Using GPAW with LDA, we calculated the volume per atom, formation energy and density of 11 crystals that contain hafnium. Here are the numbers. The mean atomic mass needs no calculation of this kind, since the formula fixes it.

| crystal | structure | volume per atom (Å³) | formation energy (eV/atom) | density (g/cm³) | mean atomic mass (u) |
|---|---|---|---|---|---|
| HfO2 | fluorite | 10.391 | -3.8496 | 11.2 | 70.2 |
| ZrHfSiGeO8 | I-4m2 | 11.013 | -3.2121 | 6.3 | 41.5 |
| HfSnPb2O6 | P4/mmm | 13.324 | -2.2436 | 10.1 | 80.8 |
| Hf3CN2 | P-3m1 | 11.452 | -1.8070 | 13.9 | 95.9 |
| Hf2GeN4 | P2_1/m | 14.227 | -1.2300 | 8.1 | 69.4 |
| HfPtSi | Pnma | 15.483 | -1.1584 | 14.4 | 133.9 |
| Hf3Ge3N8 | P-6 | 14.267 | -0.9407 | 7.2 | 61.8 |
| HfPt2Sn | Heusler | 17.322 | -0.7555 | 16.5 | 171.8 |
| HfCo2Si | P4/mmm | 12.219 | -0.5593 | 11.0 | 81.1 |
| Hf2Cu | I4/mmm | 17.513 | -0.1655 | 13.3 | 140.2 |
| HfInAg2 | Heusler | 17.937 | -0.1321 | 11.8 | 127.3 |

The formation energy and the volume per atom mostly move together here. A crystal with a higher formation energy usually also has a larger volume per atom. For HfCo2Si against HfPtSi it works the other way: the higher formation energy belongs to HfCo2Si (-0.5593 eV/atom against -1.1584 eV/atom), but the volume per atom of HfCo2Si is smaller (12.219 Å³ against 15.483 Å³).